# Table of longitudinal speed of sound, isotopically pure lattice thermal conductivity at 300 K, Debye temperature and shear modulus for crystals that contain gallium

For 16 crystals that contain gallium, I computed the longitudinal speed of sound, isotopically pure lattice thermal conductivity at 300 K, Debye temperature and shear modulus with the unnamed code at the PBEsol level, and the results are collected in the following table.

```
crystal      structure  longitudinal speed of sound (km/s)  lattice thermal conductivity at 300 K, single isotopes (W/(m K))  elastic Debye temperature (K)  shear modulus (GPa)
Ga2InSb3          Imm2                               3.849                                                             13.17                            230                 26.4
GaAgSe2          I-42d                               3.854                                                              1.28                            208                 18.5
AlGa2In2Sb5        R3m                               3.860                                                             10.41                            225                 24.4
Ga7InSb8         F-43m                               3.914                                                             16.99                            236                 27.0
Al2GaIn2Sb5        R3m                               3.974                                                             10.85                            231                 24.7
Al2GaInSb4        P3m1                               4.103                                                             11.85                            241                 25.6
Al3Ga2InSb6       P3m1                               4.168                                                             13.38                            248                 26.6
AlGa4Sb5           R3m                               4.193                                                             26.21                            261                 30.8
GaIn4Sb2P3        Imm2                               4.253                                                              8.04                            253                 27.6
Ga4In3As7          R3m                               4.406                                                             13.51                            280                 33.1
Ga7Sb3As4          R3m                               4.411                                                             15.76                            285                 34.7
GaIn4As2P3        Imm2                               4.607                                                             17.48                            285                 32.3
Ga5SbAs3P          R3m                               4.780                                                             19.27                            318                 39.0
Ga5SbAsP3          R3m                               5.143                                                             18.65                            346                 41.3
Ga2Ru             Fddd                               5.704                                                              8.22                            442                 98.7
Al2Ga2InP5        Imm2                               6.244                                                             28.68                            420                 44.6
```

A higher shear modulus usually goes together with a higher Debye temperature in this table. Compared with Al2GaIn2Sb5, Ga2InSb3 has a higher shear modulus, 26.4 GPa against 24.7 GPa. Its Debye temperature, however, is lower: 230 K for Ga2InSb3 and 231 K for Al2GaIn2Sb5. At 98.7 GPa, the shear modulus of Ga2Ru is the highest in the set. The lowest shear modulus belongs to GaAgSe2, with 18.5 GPa. Not all of these crystals are necessarily possible to make, and calculations of this kind do not settle the question. Some exist only on paper.